**Worked example: ionisation energy, minimum direct gap and electron affinity of films that contain sulfur**

We start from a table of 13 films that contain sulfur. For each one it gives the ionisation energy, minimum direct gap and electron affinity, as calculated with PBE+D3 in SIESTA 5.4.2. The structures were not relaxed with the same method: that step was done earlier with PBEsol.

```
crystal            crystal structure    film  ionisation energy (eV)  minimum direct gap (eV)  electron affinity (eV)
Rb2S(010)                       Pnma  10.1 Å                   2.308                     1.95                    0.36
LiCuS(101)                  P4_2/mmc  12.7 Å                   3.482                     1.16                    2.32
Mg5SeS4(11-20)                   R3m   6.0 Å                   5.831                     3.06                    2.82
MgCdTeS(11-20)                  P3m1   4.3 Å                   5.938                     3.04                    3.00
MgZn3HgS5(11-20)                 R3m   3.9 Å                   6.001                     2.84                    3.16
MgZn3SeS3(010)                    Cm   9.7 Å                   6.134                     2.90                    3.24
Zn5Se2S3(11-20)                  R3m   5.8 Å                   6.059                     2.90                    3.25
Cd5Te4S(11-20)                   R3m   9.0 Å                   5.297                     1.64                    3.66
MgCd4Se4S(100)                  Imm2   6.4 Å                   5.453                     1.73                    3.73
Mg2Cd2HgS5(11-20)                R3m   8.2 Å                   5.848                     2.07                    3.77
ZnCd3Se2S2(11-20)                R3m   6.2 Å                   5.812                     2.00                    3.81
Hg5Te4S(100)                    Imm2   6.8 Å                   5.001                     1.19                    3.81
MgHg4S5(100)                   I-4m2   8.3 Å                   5.510                     1.30                    4.21
```

In this set, no crystal has a minimum direct gap above that of Mg5SeS4(11-20) (3.06 eV), and none has one below that of LiCuS(101) (1.16 eV). On the whole, a larger minimum direct gap goes with a higher ionisation energy in this table. Not every pair follows this. Although Rb2S(010) has a larger minimum direct gap than MgHg4S5(100) (1.95 eV against 1.30 eV), its ionisation energy is lower (2.308 eV against 5.510 eV).